## Point defects in crystals that contain bismuth and their distance to the site's neighbours, change in volume per atom and density of states near the Fermi level

For 16 point defects in crystals that contain bismuth we calculated the distance to the site's neighbours, change in volume per atom and density of states near the Fermi level with PBEsol in VASP 6.6.1, and the table collects those values.

| crystal | crystal structure | defect | mean distance to neighbours (Å) | change in volume (%) | DOS within 0.4 eV of the Fermi level (states/eV per atom) |
|---|---|---|---|---|---|
| LuBi | rock salt | 25% Si | 3.01 | -5.4 | 0.362 |
| BiSbTe3 | C2/m | 8.33% P | 2.84 | -3.6 | 0.342 |
| Mg3Bi | Cu3Au type | 12.5% Cd | 3.11 | -1.4 | 0.386 |
| InAu2Bi | P-6m2 | 25% Ag | 2.87 | -1.4 | 0.350 |
| La3Pt3Bi4 | I-43d | 8.33% Hf | 3.24 | -1.2 | 0.726 |
| K2AgBiSb2 | P-4m2 | Hf-doped, cell of 24 atoms | 2.80 | -1.1 | 0.130 |
| GaInBi2 | P-4m2 | 25% Zn | 3.38 | -0.8 | 0.378 |
| CdSnBiSb | R3m | 14.3% Al | 2.71 | -0.6 | 0.188 |
| NiAuSn6Bi2 | C2 | 16.7% In | 3.04 | -0.6 | 0.455 |
| ZnAlCu12Bi2 | P-6m2 | 25% Pb | 2.73 | -0.5 | 0.305 |
| LiBi | P4/mmm | Pb-doped, cell of 32 atoms | 3.22 | -0.2 | 0.326 |
| La5Bi3 | P6_3/mcm | 16.7% Sn | 3.50 | -0.2 | 1.046 |
| TaBiSN2 | P-6m2 | 25% Pb | 2.37 | 0.3 | 0.246 |
| Cu2AuBi3 | P-3m1 | 25% Li | 2.85 | 0.8 | 0.441 |
| Au2Bi | cubic Laves | 25% Cd | 2.84 | 2.9 | 0.326 |
| GaIn2BiP2 | P3m1 | 25% Se, −1% biaxial strain in the (0001) plane | 2.68 | 3.3 | 0.257 |

There's a tendency here. Where the density of states near the Fermi level is higher, the distance to the site's neighbours is usually larger as well. If you compare Cu2AuBi3 with 25% Li with Pb-doped LiBi, it goes against the trend. Cu2AuBi3 with 25% Li has the higher density of states near the Fermi level (0.441 states/eV per atom against 0.326 states/eV per atom), and still its distance to the site's neighbours (2.85 Å) is smaller than that of Pb-doped LiBi (3.22 Å).